The following 10 crystals of space group P3m1 are shown with densities of states near the Fermi level. The calculations used HSE06 and were run in the unnamed plane-wave code. Unlike the other values, the mean atomic mass follows directly from the formula.

<table>
<tr><th>crystal</th><th>DOS within 0.2 eV of the Fermi level (states/eV per atom)</th><th>mean atomic mass (u)</th></tr>
<tr><td>ZrNb2VN4</td><td>0.180</td><td>48.00</td></tr>
<tr><td>PtTeSe</td><td>0.206</td><td>133.88</td></tr>
<tr><td>TiNb2GeC4</td><td>0.240</td><td>44.29</td></tr>
<tr><td>V2CoNi2Si4</td><td>0.267</td><td>43.39</td></tr>
<tr><td>TiMoSiC3</td><td>0.290</td><td>34.66</td></tr>
<tr><td>Ta2Nb2CN</td><td>0.314</td><td>95.62</td></tr>
<tr><td>TiV2MoN4</td><td>0.354</td><td>37.72</td></tr>
<tr><td>CoPt2W2Si4</td><td>0.363</td><td>103.23</td></tr>
<tr><td>CoPd2W2Si4</td><td>0.394</td><td>83.53</td></tr>
<tr><td>ZrTa2SiC4</td><td>0.459</td><td>66.16</td></tr>
</table>

The density of states near the Fermi level ranges from 0.180 states/eV per atom for ZrNb2VN4 to 0.459 states/eV per atom for ZrTa2SiC4. In this table, the density of states near the Fermi level does not clearly track the mean atomic mass. The mean density of states near the Fermi level is 0.355 states/eV per atom for the 5 crystals that contain silicon and 0.259 states/eV per atom for the rest.

Some of these crystals exist only on paper. Calculations of this kind do not show which ones can be made.